**Calculated minimum direct gaps of crystals that contain zinc**

The table below lists the minimum direct gaps of 10 crystals that contain zinc, as calculated with r2SCAN+rVV10 in VASP. Relaxation of the crystal structures had been carried out beforehand with PBE+D3(BJ). No calculation enters the mean atomic mass, which is determined by the formula of each crystal.

| crystal | structure | mean atomic mass (u) | minimum direct gap (eV) |
|---|---|---|---|
| Zn2PBr | R3m | 60.4 | 0.254 |
| ZnO | P6_3/mmc | 40.7 | 1.010 |
| ZnCdSn2O4 | I4mm | 59.9 | 1.037 |
| ZnO | wurtzite | 40.7 | 1.142 |
| ZnSn5O6 | Cm | 62.9 | 1.433 |
| MgZnSn2O4 | P4mm | 48.9 | 1.614 |
| ZnSe | P4/nmm | 72.2 | 1.967 |
| ZnPS3 | C2/m | 38.5 | 2.791 |
| Zn3Bi2S2Cl8 | C2/m | 64.1 | 3.100 |
| Zn2SO4 | P2/c | 32.4 | 3.546 |

The values of the minimum direct gap and of the mean atomic mass appear largely unrelated in the present selection. Separating the 3 crystals that contain sulfur from the others gives mean minimum direct gap values of 3.146 eV and 1.208 eV respectively. The minimum direct gap ranges from 0.254 eV for Zn2PBr to 3.546 eV for Zn2SO4.